**Calculated minimum direct gap and volume per atom for crystals of space group C2/m that contain chlorine**

Calculated minimum direct gap and volume per atom of 14 crystals of space group C2/m that contain chlorine are collected in the table. All values were obtained with PBE in VASP 6.6.1.

\begin{tabular}{lrr}
\hline
crystal & minimum direct gap (eV) & volume per atom (Å³) \\
\hline
Y4AsClO4 & 0.4 & 18.3 \\
Bi4PClO4 & 0.5 & 19.5 \\
Y4PClO4 & 0.8 & 18.1 \\
Y2Cl3 & 0.8 & 27.5 \\
La4PClO4 & 1.0 & 20.8 \\
NaAg4Cl5 & 1.5 & 22.2 \\
Sr2P2CCl2 & 1.7 & 27.6 \\
Sr2SiN2Cl2 & 3.1 & 23.3 \\
LuTiClO3 & 3.1 & 14.7 \\
Li2AgCl3 & 3.2 & 19.0 \\
CaH2CClO3 & 3.7 & 12.3 \\
CsRbLi4Cl6 & 5.2 & 24.5 \\
Na3Li2Cl5 & 5.3 & 20.7 \\
MgH4Cl2O2 & 5.4 & 13.6 \\
\hline
\end{tabular}

The volume per atom is largest for Sr2P2CCl2 (27.6 Å³) and smallest for CaH2CClO3 (12.3 Å³). The minimum direct gap and the volume per atom show no clear relation in this set. Averaged over the 7 crystals that contain oxygen, the volume per atom is 16.8 Å³, against 23.5 Å³ for the other crystals. Densities calculated with PBE are usually slightly too low, because its volumes are slightly larger than measured.